**Calculated values of volume per atom and density for crystals of space group P4/mmm that contain oxygen**

The following table gives the volume per atom and density for 16 crystals of space group P4/mmm that contain oxygen. These values come from PW91 calculations carried out in SIESTA 5.4.2. The mean atomic mass is not a calculated result but follows directly from the chemical formula.

```
crystal     volume per atom (Å³)  density (g/cm³)  mean atomic mass (u)
WBrO2                     19.138              6.4                 73.94
Sr2HfTiO6                 13.264              6.2                 49.76
Ca2LiInO4                 13.592              4.1                 33.24
BaTi2PbO6                 12.781              7.0                 53.63
BaAl2SnO6                 11.209              6.0                 40.60
Ba2LuCu3O6                15.073              6.8                 61.36
WO2F                      14.839              6.6                 58.71
Sr2ScTaO6                 13.608              6.1                 49.71
Ba2ZrHfO6                 14.972              7.1                 64.04
Ba2TiTaO6                 13.610              7.3                 59.95
Mg3ZnO4                    9.854              4.3                 25.29
SrZr2PbO6                 14.607              6.5                 57.33
NaScNb2O6                 12.650              4.6                 34.98
Ca2LiBiO4                 15.072              5.0                 45.01
Mg2ZnCdO4                 11.104              5.4                 36.30
Ba2YTi3O8                 13.109              5.7                 45.37
```

- Values of the density lie between 4.1 g/cm³, for Ca2LiInO4, and 7.3 g/cm³, for Ba2TiTaO6.
- A higher mean atomic mass is, in most cases, accompanied by a higher density.
- The trend does not hold for WBrO2 and BaTi2PbO6. Although the mean atomic mass of WBrO2 is higher (73.94 u compared with 53.63 u), its density is lower, at 6.4 g/cm³ against 7.0 g/cm³.
- The volume per atom of WBrO2, 19.138 Å³, exceeds that of BaTi2PbO6, 12.781 Å³. This accounts for the lower density of WBrO2, even though its atoms are heavier.
- For the 6 crystals that contain barium, the mean density is 6.7 g/cm³. The remaining crystals average 5.5 g/cm³.

Calculations with PW91 usually yield volumes slightly above measured values, and densities slightly below them.